Each row holds one of 8 crystals of space group F-43m that contain zinc. The columns give band gap, density and mean nearest-neighbour distance. The values come from calculations with PBE in Quantum ESPRESSO.

\begin{tabular}{lrrr}
\hline
crystal & band gap (eV) & density (g/cm³) & mean nearest-neighbour distance (Å) \\
\hline
CaZn5 & 0.000 & 5.679 & 2.82 \\
ZnPt2Sn & 0.000 & 13.994 & 2.81 \\
K2ZrZnO4 & 1.830 & 2.766 & 2.38 \\
ZnIn4CuO8 & 0.000 & 6.462 & 2.09 \\
MgZnIn4O8 & 1.526 & 6.102 & 2.09 \\
MgZnGa4O8 & 2.696 & 5.467 & 2.00 \\
MgZnAl4O8 & 4.329 & 3.952 & 1.94 \\
Zn4SiSnO8 & 1.252 & 5.744 & 1.90 \\
\hline
\end{tabular}

The band gap falls steadily along MgZnAl4O8 4.329 eV, MgZnGa4O8 2.696 eV, MgZnIn4O8 1.526 eV. In this series one element moves down its group. The table shows a tendency. As the density grows, the band gap mostly falls. The tendency fails for MgZnIn4O8 and CaZn5. The density is 6.102 g/cm³ for MgZnIn4O8 and 5.679 g/cm³ for CaZn5. The band gap is 1.526 eV for MgZnIn4O8 and 0.000 eV for CaZn5, so that of MgZnIn4O8 is larger. Split the table by whether the crystals contain magnesium. The 3 that do have a mean band gap of 2.850 eV. The others have a mean of 0.616 eV.